# Calculated values: work function and density of states near the Fermi level of films with (11-20) faces

Listed below are the work function and density of states near the Fermi level of 18 films with (11-20) faces. All values were calculated with PBE in SIESTA 5.4.2. Structural relaxation was carried out beforehand with LDA.

```
crystal             crystal structure   film  work function (eV)  DOS within 0.2 eV of the Fermi level (states/eV per atom)
CoIr(11-20)                      R-3m  5.2 Å                 4.6                                                       1.47
TiMoN2(11-20)                   P-6m2  7.1 Å                 3.7                                                       0.76
InNiCu(11-20)                    P3m1  4.2 Å                 4.3                                                       0.69
Al4CuRu(11-20)                   R-3m  4.0 Å                 4.1                                                       0.68
NiCu3(11-20)                     R-3m  7.4 Å                 4.2                                                       0.65
HfNbN2(11-20)                   P-3m1  6.0 Å                 3.5                                                       0.63
WN(11-20)                     WC type  4.3 Å                 4.0                                                       0.63
Al5Ni2Cu2Pt(11-20)               P3m1  4.0 Å                 4.3                                                       0.61
Al3NiPd(11-20)                   P3m1  4.1 Å                 4.4                                                       0.55
ZrHfN2(11-20)                   P-6m2  9.4 Å                 3.2                                                       0.49
HfTiTaN3(11-20)                  P3m1  9.2 Å                 3.0                                                       0.48
WMoN2(11-20)                 P6_3/mmc  4.2 Å                 3.8                                                       0.45
Al3CoAu(11-20)                   P3m1  8.2 Å                 4.5                                                       0.41
CdNiO2(11-20)                    P3m1  4.9 Å                 4.1                                                       0.40
CoNiSi4(11-20)                   R-3m  7.5 Å                 4.8                                                       0.39
LuAuGe(11-20)                  P6_3mc  4.3 Å                 3.9                                                       0.36
Si2Ge5C(11-20)                   P3m1  5.6 Å                 4.6                                                       0.29
Ge3C(11-20)                       R3m  7.1 Å                 4.2                                                       0.25
```

CoNiSi4(11-20) has the largest work function in the table (4.8 eV), and HfTiTaN3(11-20) has the smallest work function (3.0 eV). Across the table, the work function gives no clear indication of the density of states near the Fermi level. For the 3 crystals that contain hafnium, the mean work function is 3.2 eV, compared with 4.2 eV for the rest.